### Sheets that contain selenium compared by minimum direct gap, interlayer binding energy and mean nearest-neighbour distance

None of the values below were measured. The minimum direct gap, interlayer binding energy and mean nearest-neighbour distance of these 6 sheets that contain selenium were calculated with r2SCAN+rVV10 in VASP.

\begin{tabular}{lrrrr}
\hline
crystal & form & minimum direct gap (eV) & binding energy of the two layers (J/m²) & mean nearest-neighbour distance (Å) \\
\hline
BiSbTe2Se & parallel, Te over Te & 1.0 & 0.17 & 3.013 \\
Ge2BiSbSe5 & turned 180°, Se over a deeper Se & 0.6 & 0.30 & 2.804 \\
InSe & turned 180°, Se over Se & 1.7 & 0.13 & 2.645 \\
ZrSeS & parallel, S over Zr & 1.5 & 0.24 & 2.608 \\
PtSe2 & turned 180°, Se over a deeper Se & 1.3 & 0.32 & 2.510 \\
PtSeS & parallel, Se over Se & 1.3 & 0.32 & 2.440 \\
\hline
\end{tabular}

BiSbTe2Se tops the list for mean nearest-neighbour distance with 3.013 Å, while PtSeS comes last with 2.440 Å. Where the mean nearest-neighbour distance is larger, the interlayer binding energy is mostly lower. BiSbTe2Se and InSe go against this tendency. BiSbTe2Se has the larger mean nearest-neighbour distance (3.013 Å against 2.645 Å), yet its interlayer binding energy is higher than that of InSe: 0.17 J/m² compared with 0.13 J/m².